## Calculated minimum direct gaps for crystals of space group Pm that contain sulfur

For 9 crystals of space group Pm that contain sulfur, the minimum direct gaps were computed at the LDA (VWN) level in FLEUR MaX-R8.1 and are listed here. The crystal structures had been relaxed with rev-vdW-DF2 before these calculations. The mean atomic mass needed no calculation beyond the formula.

| crystal | mean atomic mass (u) | minimum direct gap (eV) |
|---|---|---|
| Ge4Te2SeS | 82.1 | 0.6 |
| Ge4Se3S | 69.9 | 0.9 |
| Ge4SeS3 | 58.2 | 1.1 |
| Ge4TeSe2S | 76.0 | 0.7 |
| HfPtSe2S2 | 99.3 | 0.6 |
| Mo4Te5SeS2 | 97.1 | 0.8 |
| Pb4TeSe2S | 143.3 | 0.2 |
| W2SeS3 | 90.5 | 1.5 |
| Pb4TeSeS2 | 137.4 | 0.3 |

- At the top of the range for minimum direct gap was W2SeS3 with 1.5 eV. At the bottom was Pb4TeSe2S with 0.2 eV.
- As a tendency, a larger minimum direct gap went with a lower mean atomic mass in this table.
- The trend did not hold for Mo4Te5SeS2 and Ge4Te2SeS: Mo4Te5SeS2 had the larger minimum direct gap (0.8 eV, against 0.6 eV for Ge4Te2SeS), but its mean atomic mass, 97.1 u, was higher than that of Ge4Te2SeS, 82.1 u.
- We saw the same kind of deviation for W2SeS3 and Ge4Se3S. Here W2SeS3 showed the larger minimum direct gap (1.5 eV, compared with 0.9 eV for Ge4Se3S), but the mean atomic mass computed for W2SeS3, 90.5 u, was higher than the 69.9 u computed for Ge4Se3S.
- The 5 crystals that contain tellurium had a mean minimum direct gap of 0.5 eV, the others one of 1.0 eV.